## Computed volume per atom and band gap, crystals that contain rubidium

For 10 crystals that contain rubidium, the volume per atom and band gap below were calculated with PBE in VASP.

```
crystal         structure  volume per atom (Å³)  band gap (eV)
Rb4P3Br3               Cm                  46.9            2.0
RbK3Te4Se             R3m                  43.9            1.0
RbBr            rock salt                  43.3            4.2
RbS4I               F-43m                  38.4            0.0
Rb3K3Ag2O2           Pmmm                  33.9            0.2
RbClO3                R3m                  19.6            5.4
CsRbK2Br2N2O16       C222                  18.0            0.0
Rb2Hf2O5           P4/mmm                  16.8            1.9
RbTe2O6             Fd-3m                  16.2            0.0
RbNaMg2F6          P4/mmm                  13.1            6.4
```

The volume per atom ranges from 13.1 Å³ for RbNaMg2F6 to 46.9 Å³ for Rb4P3Br3. Sorting by band gap does not sort the crystals by volume per atom in any clear way. Those that contain oxygen, 5 in all, average 20.9 Å³ in volume per atom. The remaining crystals average 37.1 Å³.